For 10 crystals of space group R-3m, we calculated the band gaps with PBE, using Quantum ESPRESSO. The results are collected in the table that follows. These calculations start from structures that had already been relaxed, using PBE+D3(BJ) rather than the method applied here. Only the mean atomic mass does not come from the calculations, since it is determined by the formula.

| crystal | mean atomic mass (u) | band gap (eV) |
|---|---|---|
| Bi2Te3 | 160.15 | 0.25 |
| Bi2TeSe2 | 140.70 | 0.53 |
| Bi2Se3 | 130.97 | 0.16 |
| MnBi2Te2Se2 | 126.58 | 0.48 |
| Sb2Te3 | 125.26 | 0.00 |
| Ta4C3 | 108.55 | 0.00 |
| Sc2Te3 | 94.54 | 0.18 |
| YCl | 62.18 | 0.00 |
| Nb4C3 | 58.24 | 0.00 |
| MgCl2 | 31.74 | 5.59 |

There is no evident pattern connecting the band gap with the mean atomic mass among these crystals. It is well known that PBE tends to give band gaps below the measured values.